Ionisation energy and minimum direct gap for films that contain titanium

We calculated the ionisation energy and minimum direct gap of 7 films that contain titanium. The method was LDA, and the program was GPAW. The results are in the table.

| crystal | crystal structure | film | ionisation energy (eV) | minimum direct gap (eV) |
|---|---|---|---|---|
| Ti2Ni2SiGe(100) | Pmn2_1 | 3.6 Å | 4.7 | 0.155 |
| TiO2(001) | I4_1/amd | 9.5 Å | 6.5 | 1.840 |
| SrTiO3(100) | I4/mcm | 8.2 Å | 6.5 | 2.508 |
| Sr2TiSnO6(100) | I4/m | 11.1 Å | 6.6 | 2.718 |
| Hf3TiO8(001) | Immm | 10.0 Å | 7.1 | 1.702 |
| TiSnO4(100) | I-4m2 | 3.8 Å | 8.0 | 3.366 |
| HfTiO4(010) | Pc | 4.9 Å | 8.1 | 3.439 |

We saw a tendency in the table. Where the ionisation energy was higher, the minimum direct gap was mostly larger too. Hf3TiO8(001) went against this. Its ionisation energy was higher than that of SrTiO3(100) (7.1 eV against 6.5 eV). Yet its minimum direct gap was smaller: 1.702 eV against 2.508 eV. Of all the crystals, HfTiO4(010) reached the largest minimum direct gap: 3.439 eV. Ti2Ni2SiGe(100) had the smallest minimum direct gap: 0.155 eV.